Table of band gaps for crystals that contain chlorine

This table covers band gaps for 13 crystals that contain chlorine. The numbers come from calculations. They were run in ABINIT with PW91. These calculations used fixed structures. They had been relaxed earlier with PBEsol. The atomic mass column needs no calculation. The formula fixes it.

| crystal | band gap (eV) | mean atomic mass (u) |
|---|---|---|
| CsTlGe2Cl6 (P4/mmm) | 0.61 | 69.5 |
| CsRbGe2Cl6 (P4/mmm) | 0.63 | 57.6 |
| Cs2InAgCl6 (Fm-3m) | 0.88 | 70.1 |
| Rb2CdPbCl6 (P4/mmm) | 1.01 | 70.3 |
| Cs2CdPbCl6 (P4/mmm) | 1.12 | 79.8 |
| Cs2PtI2Cl2 (Cmmm) | 1.41 | 112.2 |
| Cs2PtI3Cl (Amm2) | 1.43 | 125.3 |
| Li2AgCl3 (Immm) | 2.64 | 38.0 |
| CsRb3Cl4 (Pm-3m) | 4.85 | 66.4 |
| CsRbCl2 (P4/mmm) | 4.86 | 72.3 |
| Cs3RbCl4 (Pm-3m) | 4.94 | 78.2 |
| CsCl (rock salt) | 5.06 | 84.2 |
| RbCl (rock salt) | 5.08 | 60.5 |

Among these crystals, RbCl has the largest band gap. CsTlGe2Cl6 has the smallest one. In this set, the band gap does not follow the mean atomic mass in any clear way.